I ran 8 crystals of space group Pmmn through UPET at the PET-OMAD-S level. The table gives their bulk modulus, shear modulus and Poisson's ratio.

| crystal | bulk modulus (GPa) | shear modulus (GPa) | Poisson's ratio |
|---|---|---|---|
| Ag2PdSn | 116.19 | 31.65 | 0.375 |
| RuC2 | 270.69 | 143.91 | 0.274 |
| V2O5 | 48.81 | 26.32 | 0.271 |
| AlAg | 98.55 | 45.48 | 0.300 |
| Al4CuIr | 106.43 | 37.74 | 0.341 |
| Nb2O5 | 154.68 | 49.65 | 0.355 |
| WMoSi4 | 208.16 | 163.91 | 0.188 |
| ZrTiC2 | 229.44 | 157.23 | 0.221 |

The bulk modulus ranges from 48.81 GPa for V2O5 to 270.69 GPa for RuC2. There is a rough trend. A higher shear modulus mostly comes with a higher bulk modulus.

Compare AlAg with Ag2PdSn. AlAg has a higher shear modulus (45.48 GPa against 31.65 GPa). Its bulk modulus, though, is lower: 98.55 GPa against 116.19 GPa. Another case is WMoSi4 against RuC2. With 163.91 GPa against 143.91 GPa, WMoSi4 has the higher shear modulus. Even so, its bulk modulus is lower: 208.16 GPa for WMoSi4 and 270.69 GPa for RuC2.